For 6 crystals of three elements, the minimum optical phonon frequency and elastic constant C44 were calculated in SevenNet at the SevenNet-l3i5 level and are listed in the table.

\begin{tabular}{lrrr}
\hline
crystal & structure & min. optical phonon at Γ (cm⁻¹) & C44 (GPa) \\
\hline
BaCa2F6 & P-3m1 & 77.8 & 36.13 \\
CaFeH3 & cubic perovskite & 132.2 & 34.78 \\
ZnCuAs & half-Heusler & 76.3 & 17.95 \\
Hf2VC3 & P-3m1 & 109.8 & 185.95 \\
MgGeN2 & R-3m & 161.4 & 79.31 \\
Ba2CuSe3 & P-6 & 18.1 & 0.87 \\
\hline
\end{tabular}

The highest minimum optical phonon frequency in the table belongs to MgGeN2 (161.4 cm⁻¹), the lowest to Ba2CuSe3 (18.1 cm⁻¹). The elastic constant C44 and the minimum optical phonon frequency tend to rise together: where the elastic constant C44 is higher, the minimum optical phonon frequency is usually higher. BaCa2F6 goes against this tendency. Its elastic constant C44 is higher than that of CaFeH3 (36.13 GPa against 34.78 GPa), yet its minimum optical phonon frequency is lower (77.8 cm⁻¹ against 132.2 cm⁻¹).